**Films that contain sulfur and their calculated ionisation energy, band gap and electron affinity**

The following data cover 7 films that contain sulfur. For each crystal they give the ionisation energy, band gap and electron affinity, calculated with PBEsol in SIESTA. The geometries used here come from an earlier relaxation with LDA.

```json
[
  {"crystal": "Au4S3O3(100)", "crystal structure": "C2", "film": "8.6 Å", "ionisation energy (eV)": 5.894, "band gap (eV)": 0.26, "electron affinity (eV)": 5.64},
  {"crystal": "ZrSnS4(110)", "crystal structure": "Imma", "film": "10.2 Å", "ionisation energy (eV)": 6.002, "band gap (eV)": 1.13, "electron affinity (eV)": 4.88},
  {"crystal": "Ge5Te4S(010)", "crystal structure": "Cm", "film": "6.1 Å", "ionisation energy (eV)": 4.719, "band gap (eV)": 0.45, "electron affinity (eV)": 4.27},
  {"crystal": "Zn3SeS2(100)", "crystal structure": "Imm2", "film": "5.7 Å", "ionisation energy (eV)": 5.909, "band gap (eV)": 2.28, "electron affinity (eV)": 3.63},
  {"crystal": "Pb2SeS(010)", "crystal structure": "C2/m", "film": "8.4 Å", "ionisation energy (eV)": 4.506, "band gap (eV)": 1.09, "electron affinity (eV)": 3.41},
  {"crystal": "MgZn2S3(010)", "crystal structure": "Cc", "film": "11.5 Å", "ionisation energy (eV)": 5.924, "band gap (eV)": 2.97, "electron affinity (eV)": 2.95},
  {"crystal": "MgS(10-10)", "crystal structure": "P6_3mc", "film": "3.4 Å", "ionisation energy (eV)": 6.009, "band gap (eV)": 3.78, "electron affinity (eV)": 2.23}
]
```

In most cases, a larger electron affinity goes with a smaller band gap. A counterexample is found in ZrSnS4(110) and Ge5Te4S(010). With 4.88 eV against 4.27 eV, ZrSnS4(110) has the larger electron affinity. With 1.13 eV against 0.45 eV, its band gap is still larger than that of Ge5Te4S(010). Of the crystals listed, Au4S3O3(100) has the largest electron affinity, at 5.64 eV. The smallest electron affinity belongs to MgS(10-10), at 2.23 eV.